## Density of states near the Fermi level and defect formation energy of carbon interstitials in crystals that contain nitrogen

This table covers 10 carbon interstitials in crystals that contain nitrogen. Their density of states near the Fermi level and defect formation energy were calculated with PBEsol using VASP 6.6.1.

| crystal | crystal structure | defect | DOS within 0.4 eV of the Fermi level (states/eV per atom) | defect formation energy (eV) |
|---|---|---|---|---|
| Nb6CN2 | P-3m1 | C interstitial, cell of 37 atoms | 0.419 | −0.548 |
| TiNb4CN4 | C2/m | C interstitial, cell of 31 atoms | 0.380 | 4.361 |
| TiN | rock salt | C interstitial, cell of 33 atoms | 0.364 | 5.814 |
| ZrTaN2 | P-6m2 | C interstitial, cell of 37 atoms | 0.341 | 5.056 |
| ZrHf3Ti2N6 | P2/m | C interstitial, cell of 25 atoms | 0.318 | 4.090 |
| NbMo2CN2 | P-6m2 | C interstitial, cell of 25 atoms | 0.288 | 5.712 |
| La2TiMoN4 | P-6m2 | C interstitial, cell of 33 atoms | 0.286 | 3.196 |
| ZrHfN2 | R-3m | C interstitial, cell of 29 atoms | 0.279 | 4.343 |
| Zr4CN3 | Pm-3m | C interstitial, cell of 33 atoms | 0.265 | 4.505 |
| ZrHfCN | R3m | C interstitial, cell of 29 atoms | 0.238 | 4.414 |

The density of states near the Fermi level ranges from 0.238 states/eV per atom for the C interstitial in ZrHfCN to 0.419 states/eV per atom for the C interstitial in Nb6CN2. The density of states near the Fermi level gives little guide to the defect formation energy here. Split by whether they contain niobium, the crystals give mean densities of states near the Fermi level of 0.362 states/eV per atom for the 3 that do and 0.299 states/eV per atom for the others.